# Crystals of space group P2_13 and their volume per atom and density of states near the Fermi level

The volume per atom and density of states near the Fermi level given below for 6 crystals of space group P2_13 were obtained from r2SCAN calculations performed with VASP. The mean atomic mass requires no calculation, being determined by the composition of each crystal.

| crystal | volume per atom (Å³) | mean atomic mass (u) | DOS within 0.2 eV of the Fermi level (states/eV per atom) |
|---|---|---|---|
| NiSi | 11.131 | 43 | 0.31 |
| TiPt | 16.171 | 121 | 1.05 |
| PtSi | 15.012 | 112 | 0.18 |
| PdSi | 14.194 | 67 | 0.29 |
| MoSn | 18.543 | 107 | 0.90 |
| PtGe | 16.488 | 134 | 0.29 |

On the whole, the mean atomic mass tends to be higher where the volume per atom is larger. The trend does not hold for MoSn and TiPt. The volume per atom is larger for MoSn (18.543 Å³) than for TiPt (16.171 Å³), but the mean atomic mass of MoSn, 107 u, is lower than the 121 u of TiPt. Across the table, the volume per atom is largest for MoSn (18.543 Å³) and smallest for NiSi (11.131 Å³).